Below are 11 films with (110) faces that contain oxygen with their electron affinity, band gap and ionisation energy, all calculated with PBE using CP2K 2026.2. Before these calculations, the crystal structures were relaxed with PBEsol.

```
crystal        crystal structure    film  electron affinity (eV)  band gap (eV)  ionisation energy (eV)
SiGeO4(110)               I4_1md   8.6 Å                   5.419           3.00                    8.42
TaBO4(110)              I4_1/amd  13.2 Å                   4.743           3.38                    8.12
V2Cd2O7(110)                C2/m  16.3 Å                   4.574           2.55                    7.13
Ta2O5(110)                  Cmmm   7.4 Å                   3.855           2.76                    6.61
ZrSiO4(110)             I4_1/amd   7.0 Å                   3.572           4.24                    7.81
Mg3Zn2O5(110)             I4/mmm   6.4 Å                   2.828           2.15                    4.98
ZrO2(110)               I4_1/amd   7.1 Å                   2.659           3.30                    5.96
Ti2N2O(110)               Cmc2_1  15.4 Å                   2.563           2.06                    4.62
Mg2P2O7(110)                C2/m  15.0 Å                   2.336           4.94                    7.27
Y2Si2O7(110)                C2/m   5.4 Å                   2.320           3.79                    6.11
ZrHfO4(110)               I4_1/a   7.1 Å                   2.249           3.62                    5.87
```

Where the electron affinity is larger, the ionisation energy tends to be higher as well. The tendency does not hold for Mg3Zn2O5(110) against Mg2P2O7(110). With an electron affinity of 2.828 eV against 2.336 eV, Mg3Zn2O5(110) still has an ionisation energy of 4.98 eV, which is lower than the 7.27 eV of Mg2P2O7(110).

SiGeO4(110) has the highest ionisation energy in the table, 8.42 eV. Ti2N2O(110) has the lowest ionisation energy, 4.62 eV. Split the table: 3 crystals contain silicon, with a mean ionisation energy of 7.45 eV. The others average 6.32 eV.